Mean nearest-neighbour distance and density of crystals of space group R-3m

This entry collects mean nearest-neighbour distance and density of 16 crystals of space group R-3m. We calculated everything with PBE, using Quantum ESPRESSO 7.5. The mean atomic mass is not a calculated result. It follows directly from the formula.

```
crystal    mean nearest-neighbour distance (Å)  mean atomic mass (u)  density (g/cm³)
GaPb                                      3.26                 138.5              8.7
In                                        3.23                 114.8              6.9
MnCdTe2                                   2.94                 105.6              6.6
Ag2Au5                                    2.92                 171.5             15.9
Sr2TeO                                    2.88                  79.7              5.0
Zn2Ag3                                    2.79                  90.9              9.0
Cd5Se2S3                                  2.79                  81.6              6.2
In4AuIr                                   2.78                 141.4             10.1
Li3Al2                                    2.73                  15.0              1.5
Zr4HfS10                                  2.70                  57.6              4.7
Al2Co2Cu                                  2.47                  47.1              6.1
Fe5Ni3Pt2                                 2.46                  84.5             10.9
NaTiO2                                    2.15                  25.7              4.0
K4CrPtF12                                 2.14                  35.1              3.5
Ti2CrWC4                                  2.13                  47.5              8.1
V2CN                                      2.05                  32.0              6.0
```

Of all crystals in the table, GaPb has the largest mean nearest-neighbour distance (3.26 Å) and V2CN the smallest mean nearest-neighbour distance (2.05 Å). Roughly speaking, mean nearest-neighbour distance follows mean atomic mass: a higher mean atomic mass mostly goes with a larger mean nearest-neighbour distance. Compare Ti2CrWC4 with Li3Al2: mean atomic mass is 47.5 u and 15.0 u, mean nearest-neighbour distance is 2.13 Å and 2.73 Å. So Ti2CrWC4 has the higher mean atomic mass but the smaller mean nearest-neighbour distance.